## Density, band gap and effective hole mass of crystals of space group Pnma that contain tellurium

We report density, band gap and effective hole mass of 6 crystals of space group Pnma that contain tellurium, all computed with PBE using VASP 6.6.1.

| crystal | density (g/cm³) | band gap (eV) | hole mass (mₑ) |
|---|---|---|---|
| AgTe | 7.1 | 0.3 | 0.8 |
| Bi2Te3 | 7.1 | 0.6 | 0.3 |
| Sc2PbTe4 | 6.1 | 0.6 | 0.4 |
| LaTeBr | 6.2 | 0.7 | 0.5 |
| LaTeCl | 5.8 | 0.9 | 0.6 |
| ZnTeO4 | 5.0 | 1.1 | 2.1 |

Where the band gap is larger, the density is usually lower. An exception is LaTeBr: its band gap is larger than that of Sc2PbTe4 (0.7 eV against 0.6 eV), yet its density is higher (6.2 g/cm³ against 6.1 g/cm³).

PBE usually gives band gaps smaller than measured. With PBE, volumes usually come out slightly large and densities slightly low compared with measurement.